# Calculated outward shift of the neighbours, maximum gap near the Fermi level and maximum shift of a host atom for point defects in crystals that contain silicon

Below are the outward shift of the neighbours, maximum gap near the Fermi level and maximum shift of a host atom for 8 point defects in crystals that contain silicon. All values were calculated with PBEsol using Quantum ESPRESSO 7.5.

| crystal | crystal structure | defect | mean outward shift of neighbours (Å) | max. gap near the Fermi level (eV) | max. shift of a host atom (Å) |
|---|---|---|---|---|---|
| TiSi3O8 | Cmmm | O vacancy (site 3 of 3), cell of 23 atoms | 0.0 | 1.19 | 0.11 |
| TiSiO4 | Cmmm | Ti-on-Si antisite, cell of 24 atoms | 0.1 | 1.36 | 0.15 |
| SiGeS2O2 | C2 | Si-on-Ge antisite (next to 4 O), cell of 24 atoms | -0.1 | 2.31 | 0.22 |
| Al2SiO5 | P-1 | Si vacancy (site 1 of 2), cell of 31 atoms | 0.2 | 4.40 | 0.23 |
| ZnSiAs2 | I2_12_12_1 | Zn vacancy, −1% biaxial strain in the (100) plane, cell of 31 atoms | -0.3 | 0.95 | 0.27 |
| Si3Ge3N8 | P-6 | N vacancy (next to 1 Ge and 2 Si), cell of 27 atoms | -0.1 | 0.71 | 0.32 |
| ZrSiC2 | R3m | C vacancy (next to 1 Si), +3.6% biaxial strain in the (0001) plane, cell of 27 atoms | 0.5 | 0.46 | 0.45 |
| Si | Cmcm | Si vacancy (site 2 of 2), +1% biaxial strain in the (11-20) plane, cell of 31 atoms | 0.4 | 0.55 | 0.71 |

Looking at the maximum shift of a host atom column, the largest value belongs to the Si vacancy in Si (0.71 Å) and the smallest to the O vacancy in TiSi3O8 (0.11 Å). In most cases, a crystal with a larger maximum shift of a host atom has a smaller maximum gap near the Fermi level.

Against this tendency, the Si vacancy in Al2SiO5 has a larger maximum shift of a host atom than the O vacancy in TiSi3O8 (0.23 Å against 0.11 Å) and still a larger maximum gap near the Fermi level (4.40 eV against 1.19 eV). Averaged over the 4 crystals that contain oxygen, the maximum shift of a host atom is 0.18 Å, compared with 0.44 Å for the rest.